# Elastic constant C44, maximum zone-centre phonon frequency without LO shift, volume per atom and elastic constant C12 of crystals of space group P3m1: calculated values

Using SevenNet 0.13.0 at the SevenNet-l3i5 level, the elastic constant C44, maximum zone-centre phonon frequency without LO shift, volume per atom and elastic constant C12 were worked out for 9 crystals of space group P3m1, as the table shows.

```
crystal    C44 (GPa)  max. phonon at Γ, no LO shift (cm⁻¹)  volume per atom (Å³)  C12 (GPa)
Si2Sn3Pb3          7                                292.56                  35.1       33.3
MgZn2Se3          14                                305.73                  24.8       40.6
CrW7N8           110                                604.80                  10.0      115.4
TaNbVN3           88                                855.23                  10.1       99.3
CrW3B8           112                                783.91                   9.0      235.9
Al2GaB3N6         94                               1126.82                   8.5      238.3
Si5Sn             34                                422.44                  22.7       44.6
LaSc2BiO6         45                                578.43                  14.0      140.5
Al2BSb2As         19                                380.43                  24.0       42.7
```

No crystal in the table exceeded the maximum zone-centre phonon frequency without LO shift of Al2GaB3N6, which came to 1126.82 cm⁻¹, and none fell below the 292.56 cm⁻¹ of Si2Sn3Pb3. Broadly, the crystals with the larger volumes per atom were those with the lower maximum zone-centre phonon frequencies without LO shift. The tendency did not hold for TaNbVN3 and CrW7N8. Although TaNbVN3 had the larger volume per atom, 10.1 Å³ against 10.0 Å³, its maximum zone-centre phonon frequency without LO shift was higher (855.23 cm⁻¹ against 604.80 cm⁻¹). For the 3 crystals that contain nitrogen, the average maximum zone-centre phonon frequency without LO shift was 862.28 cm⁻¹. The remaining crystals averaged 460.58 cm⁻¹.